Band gaps computed for crystals of four elements

The table lists the band gaps of 12 crystals of four elements, as calculated with r2SCAN0 in VASP. Structures relaxed beforehand with r2SCAN were used. The mean atomic mass is not a calculated result but follows from the formula.

| crystal | band gap (eV) | mean atomic mass (u) |
|---|---|---|
| Au2HgSiTe4 (I-42m) | 0.47 | 142 |
| Hg5PbSe3S3 (Cm) | 1.31 | 129 |
| CdCu2SnTe4 (I-42m) | 1.43 | 109 |
| Al2In4SbP5 (Cm) | 1.75 | 66 |
| Cd5PbSe3S3 (Cm) | 2.50 | 92 |
| Zn5PbSe3S3 (Cm) | 2.79 | 72 |
| CaAu2SiS4 (I222) | 2.93 | 74 |
| CsKTl2O2 (P-1) | 2.98 | 102 |
| CsKNb2O6 (P4/mmm) | 3.54 | 45 |
| Mg4Te2SeS (P-42m) | 3.58 | 58 |
| BaHfGa2O6 (P4/mmm) | 4.19 | 55 |
| AlGaBN3 (P3m1) | 5.19 | 25 |

The band gap ranges from 0.47 eV for Au2HgSiTe4 to 5.19 eV for AlGaBN3. Crystals with a larger band gap tend to have a lower mean atomic mass. CsKTl2O2 does not follow this tendency. Compared with Al2In4SbP5, it has the larger band gap (2.98 eV against 1.75 eV), but the higher mean atomic mass (102 u against 66 u).